## Calculated volume per atom, formation energy and effective electron mass for crystals that contain germanium

We start from 7 crystals that contain germanium. For each of them the table gives the volume per atom, formation energy and effective electron mass, calculated at the r2SCAN level with GPAW.

| crystal | structure | volume per atom (Å³) | formation energy (eV/atom) | electron mass (mₑ) |
|---|---|---|---|---|
| TiGeO4 | Cmmm | 9.9 | −2.548 | 0.613 |
| MgGeO3 | R-3c | 10.9 | −2.115 | 0.350 |
| Cs2GeSnCl6 | Pm | 35.3 | −1.598 | 2.058 |
| CsGeI3 | cubic perovskite | 41.7 | −1.059 | 0.095 |
| TiGeSn2Se4S4 | C2 | 28.5 | −0.587 | 0.896 |
| CaCu2GeTe4 | I-42m | 30.2 | −0.469 | 0.520 |
| SiGeC6 | P-4m2 | 8.3 | 0.626 | 0.459 |

Sorting the crystals by formation energy does not bring any order into the effective electron mass. Of the crystals in the table, SiGeC6 has the highest formation energy, 0.626 eV/atom, and TiGeO4 has the lowest, −2.548 eV/atom.